The table below lists the work function, band gap, surface energy and mean nearest-neighbour distance of 7 films that contain lead, which I calculated with PBE in GPAW.

| crystal | crystal structure | film | work function (eV) | band gap (eV) | surface energy (J/m²) | mean nearest-neighbour distance (Å) |
|---|---|---|---|---|---|---|
| Hf2SiPb(100) | Pmn2_1 | 7.9 Å | 3.83 | 0.00 | 1.24 | 2.733 |
| SnPbTe2(11-20) | R-3m | 6.9 Å | 4.38 | 0.00 | 0.40 | 3.125 |
| LiPb(110) | CsCl type | 17.6 Å | 3.64 | 0.00 | 0.46 | 3.049 |
| RhPb2(101) | I4/mcm | 4.5 Å | 4.06 | 0.00 | 0.58 | 2.772 |
| LiCuPb(11-20) | P6_3/mmc | 9.3 Å | 4.13 | 0.00 | 0.63 | 2.749 |
| SiGe2Pb(11-20) | R3m | 8.5 Å | 4.53 | 0.00 | 0.59 | 2.516 |
| Pb2SeS(11-20) | R-3m | 6.4 Å | 4.36 | 0.00 | 0.52 | 2.918 |

On the whole, crystals with a higher surface energy have a smaller mean nearest-neighbour distance, though the rule is not strict. I would point to Hf2SiPb(100) and SiGe2Pb(11-20) as a case that goes against this. Although Hf2SiPb(100) has the higher surface energy (1.24 J/m², compared with 0.59 J/m²), its mean nearest-neighbour distance (2.733 Å) is larger than that of SiGe2Pb(11-20) (2.516 Å). If we sort the table by surface energy, SnPbTe2(11-20) comes at one end with 0.40 J/m² and Hf2SiPb(100) at the other with 1.24 J/m².